### Point defects in crystals that contain silicon: calculated substitution energy, density of states near the Fermi level and distance to the site's neighbours

For 10 point defects in crystals that contain silicon we calculated the substitution energy, density of states near the Fermi level and distance to the site's neighbours with PBEsol, using VASP. The results are collected in the table below.

```
crystal    crystal structure                                                               defect  substitution energy (eV)  DOS within 0.4 eV of the Fermi level (states/eV per atom)  mean distance to neighbours (Å)
ReSi                   P2_13                                           Cd-doped, cell of 32 atoms                       2.4                                                      0.584                             2.79
PdPtSi                 I-4m2                                           Au-doped, cell of 24 atoms                       1.4                                                      0.418                             2.51
CoNiSi4                 Pmmn                                           Ru-doped, cell of 24 atoms                       0.8                                                      0.239                             2.40
Pt2Si                   Fmmm  Ni-doped, +1.2% biaxial strain in the (110) plane, cell of 24 atoms                       0.6                                                      0.287                             2.67
W2Si3Ge                 P2/m                                           Zn-doped, cell of 24 atoms                       0.4                                                      0.251                             2.65
Si7Ge                     R3                                            N-doped, cell of 32 atoms                       0.1                                                      0.195                             1.94
Ga2CuSiN4              P-6m2                                           Al-doped, cell of 32 atoms                       0.1                                                      0.227                             1.98
CoPdSi4               P4/mmm                                           Fe-doped, cell of 24 atoms                      -0.3                                                      0.300                             2.34
Li2Si                   R-3m                                           As-doped, cell of 24 atoms                      -1.0                                                      0.200                             2.37
Si7C                    Amm2                                            P-doped, cell of 32 atoms                      -2.0                                                      0.129                             2.40
```

The substitution energy spans a range from -2.0 eV for P-doped Si7C up to 2.4 eV for Cd-doped ReSi. The table shows a positive tendency between substitution energy and density of states near the Fermi level. A higher substitution energy mostly comes with a higher density of states near the Fermi level. Ru-doped CoNiSi4 and Fe-doped CoPdSi4 go against this tendency. The substitution energy of Ru-doped CoNiSi4 (0.8 eV) is higher than that of Fe-doped CoPdSi4 (-0.3 eV), yet its density of states near the Fermi level (0.239 states/eV per atom) is lower than the density of states near the Fermi level of Fe-doped CoPdSi4 (0.300 states/eV per atom).